Maximum atomic spin moment and maximum gap near the Fermi level in a set of point defects in crystals that contain sulfur

For this part of the report we calculated the maximum atomic spin moment and maximum gap near the Fermi level of 8 point defects in crystals that contain sulfur using HSE06+D3(BJ) in VASP, and the results are collected in the table. For the crystal structures we relied on a previous relaxation done with r2SCAN.

| crystal | crystal structure | defect | max. spin moment of an atom (μB) | max. gap near the Fermi level (eV) |
|---|---|---|---|---|
| ZnS | wurtzite | Al-doped, cell of 36 atoms | 0.021 | 3.112 |
| Ag3SbS3 | R3c | Sn-doped, cell of 42 atoms | 0.043 | 1.301 |
| ZnCd2SeS2 | Imm2 | Au-doped, cell of 30 atoms | 0.238 | 1.118 |
| CuCSN | P6_3mc | O-doped, cell of 32 atoms | 0.327 | 1.934 |
| Mg2CdSe2S | Cmc2_1 | 8.33% As | 0.328 | 1.451 |
| Mg2Cd2Te3S | Pmm2 | In-doped, cell of 32 atoms | 0.093 | 1.510 |
| Li8TeS3 | Pm-3m | As-doped, cell of 48 atoms | 0.313 | 2.766 |
| Al2CdS4 | I-4 | Ge-doped, cell of 35 atoms | 0.190 | 2.225 |

We looked for a link between the maximum atomic spin moment and the maximum gap near the Fermi level, but in this table there is no clear one. Of all the crystals in the table, Al-doped ZnS has the largest maximum gap near the Fermi level (3.112 eV) and Au-doped ZnCd2SeS2 the smallest (1.118 eV).